The degree of spin polarisation near the Fermi level, net spin moment per atom and volume per atom reported here for 11 crystals of two elements are calculated values. They were obtained with VASP 6.6.1, using PBEsol.

\begin{tabular}{lrrrr}
\hline
crystal & structure & degree of spin polarisation (\%) & net moment per atom (μB) & volume per atom (Å³) \\
\hline
Mn5Co3 & I4/mmm & 3.05 & 0.1 & 10.27 \\
Fe3Co & Immm & 4.71 & 2.3 & 11.01 \\
GdAg & CsCl type & 7.59 & 3.6 & 23.54 \\
Co5Ru3 & P3m1 & 14.17 & 0.8 & 11.61 \\
Co4N & P-43m & 35.65 & 0.7 & 9.98 \\
Fe4Pt & I4/mmm & 47.52 & 2.2 & 12.12 \\
Fe2P & antifluorite & 59.76 & 0.7 & 11.42 \\
Co3Pd & R-3m & 71.15 & 1.4 & 11.62 \\
CoNi2 & C2/m & 73.94 & 1.0 & 10.37 \\
DyMg & CsCl type & 85.82 & 2.4 & 26.81 \\
TbAs & rock salt & 95.66 & 3.0 & 23.87 \\
\hline
\end{tabular}

The largest volume per atom in the table is found for DyMg, at 26.81 Å³, and the smallest for Co4N, at 9.98 Å³. In general, a larger volume per atom is accompanied by a larger net spin moment per atom. Counter to this tendency, the net spin moment per atom of Co5Ru3 (0.8 μB) is smaller than that of Fe3Co (2.3 μB), even though the volume per atom of Co5Ru3 is larger (11.61 Å³ vs 11.01 Å³).